# Computed formation energy and band gap for a set of crystals that contain phosphorus

Below we give the formation energy and band gap for 13 crystals that contain phosphorus, as calculated with PBEsol+D3 in GPAW 26.7.0.

```
crystal            formation energy (eV/atom)  band gap (eV)
Al6AsP5 (P3m1)                         -0.543           1.50
Al3AsP2 (P3m1)                         -0.519           1.19
AlGa2P3 (Cc)                           -0.444           1.50
AlGaAsP (R3m)                          -0.405           1.25
GaB2PN2 (I-4m2)                        -0.397           0.68
AlGa2As2P (Imm2)                       -0.381           1.31
Ga3AsP2 (P3m1)                         -0.355           1.22
Al2PBr (R3m)                           -0.254           0.45
CdGeP2 (I-42d)                         -0.131           0.95
AlIn2Sb2P (I-4m2)                      -0.111           0.33
In2BAsP2 (Imm2)                        -0.095           0.23
In2BiP (P-4m2)                         -0.010           0.00
CdPbP2 (I-42d)                          0.074           0.00
```

We split the table into the 3 crystals that contain indium and the others. Their mean band gap is 0.19 eV and 1.00 eV, respectively. A higher formation energy mostly goes with a smaller band gap in this set. One exception is AlGa2As2P: its formation energy is higher than that of Al3AsP2 (-0.381 eV/atom against -0.519 eV/atom), yet its band gap is larger (1.31 eV against 1.19 eV). Ga3AsP2 and GaB2PN2 form another exception. Ga3AsP2 has the higher formation energy (-0.355 eV/atom versus -0.397 eV/atom), yet its band gap is larger (1.22 eV versus 0.68 eV).